Crystals of three elements: calculated mean nearest-neighbour distance, minimum direct gap and density

Here I collect 8 crystals of three elements and give their mean nearest-neighbour distance, minimum direct gap and density, each calculated with HSE06 using the unnamed code.

| crystal | mean nearest-neighbour distance (Å) | minimum direct gap (eV) | density (g/cm³) |
|---|---|---|---|
| Zn2SeO (P-4m2) | 2.18 | 1.48 | 5.63 |
| Ba2MgAs2 (Cmc2_1) | 2.93 | 1.52 | 4.56 |
| HgCdTe2 (P3m1) | 2.84 | 0.58 | 6.67 |
| Ba2MgS3 (P-3m1) | 2.96 | 3.43 | 4.03 |
| Al5Sb3P2 (R3m) | 2.49 | 1.04 | 3.65 |
| HC2N3 (Cmc2_1) | 1.30 | 6.48 | 3.26 |
| HfSiO4 (I4_1/amd) | 1.71 | 7.63 | 6.94 |
| Lu2Si2O7 (C2/m) | 1.73 | 6.51 | 6.20 |

Of all the crystals here, HfSiO4 has the highest density (6.94 g/cm³), while HC2N3 has the lowest (3.26 g/cm³). Knowing the minimum direct gap of a crystal in this table tells me little about its density.